# A table of formation energy and volume per atom for crystals of three elements

In this example, CP2K and PBE were used to calculate the formation energy and volume per atom for 7 crystals of three elements, and the results are collected in the table below.

| crystal | structure | formation energy (eV/atom) | volume per atom (Å³) |
|---|---|---|---|
| MgB2C2 | Pnnm | -0.0990 | 9.51 |
| AlAuO2 | P6_3/mmc | -1.8676 | 11.50 |
| Si4PbC5 | I-4m2 | 0.2015 | 11.92 |
| Co3RuSi8 | C2/m | -0.3256 | 13.42 |
| W3MoO12 | P4 | -2.1364 | 13.92 |
| Cu3AsP | Pmm2 | 0.0766 | 16.63 |
| NiAuSn2 | P-6m2 | -0.1418 | 20.75 |

A quick scan shows that the volume per atom ranges from 9.51 Å³ for MgB2C2 up to 20.75 Å³ for NiAuSn2. Comparing volume per atom and formation energy in this table, no clear relation between the two appears.